**Band gaps of crystals that contain oxygen**

We calculate the band gaps of 7 crystals that contain oxygen. We use RPBE and run the calculations in GPAW. The table below shows the results. The geometries are those relaxed with PBE, not with the method used for the values. Mean atomic mass is a property of the formula. It is not an output of the calculations.

```
crystal             band gap (eV)  mean atomic mass (u)
Mg3Cd3Sn2O8 (Pmm2)          0.000                 48.47
MoP2O8 (Pnnm)               1.034                 25.99
KSn2BiO6 (Pmm2)             1.064                 58.15
LaTiBiO6 (P312)             1.762                 54.64
ZrHfPb2O6 (Cm)              3.110                 78.01
Mg2SiO4 (P-3m1)             3.121                 20.10
ScGaO3 (R3c)                3.698                 32.54
```

The band gap neither rises nor falls in any clear way with the mean atomic mass here. Not every crystal here is known to be makeable. These calculations do not settle that, and some crystals exist only on paper.